## Table of Fermi velocity, formation energy and volume per atom for crystals that contain gold

The table lists the Fermi velocity, formation energy and volume per atom of 10 crystals that contain gold. All values were calculated with WC in SIESTA 5.4.2.

```
crystal,structure,mean Fermi velocity (×10⁵ m/s),formation energy (eV/atom),volume per atom (Å³)
MgAuSn,half-Heusler,10.1,-0.43,22.41
AgAu,WC type,12.8,-0.03,17.16
Ni2AuSn,F-43m,5.8,0.11,14.68
AgAu3,Cu3Au type,10.5,-0.05,16.98
CuAu2Bi,Heusler,8.1,0.26,18.76
AlGaAu,half-Heusler,11.5,-0.31,18.62
CuAuTe2,R-3m,8.5,0.13,21.82
Ta2AgAu,Pmmm,4.9,0.14,17.09
MgTa2Au,Pmmm,3.3,0.15,17.51
Ta2CuAu,Pmmm,4.8,0.04,15.94
```

The highest formation energy here is 0.26 eV/atom, for CuAu2Bi. The lowest is −0.43 eV/atom, for MgAuSn. Crystals with a higher formation energy mostly have a lower Fermi velocity. The tendency has exceptions.

AgAu has a higher formation energy than MgAuSn, at −0.03 eV/atom against −0.43 eV/atom. Yet its Fermi velocity is higher, at 12.8 ×10⁵ m/s against 10.1 ×10⁵ m/s. CuAu2Bi too goes against the tendency when set beside Ta2CuAu. It has the higher formation energy of the two, 0.26 eV/atom compared with 0.04 eV/atom for Ta2CuAu. Its Fermi velocity, 8.1 ×10⁵ m/s, is higher than the 4.8 ×10⁵ m/s found for Ta2CuAu. The mean formation energy is 0.14 eV/atom for the 3 crystals that contain copper. It is −0.06 eV/atom for the remaining ones.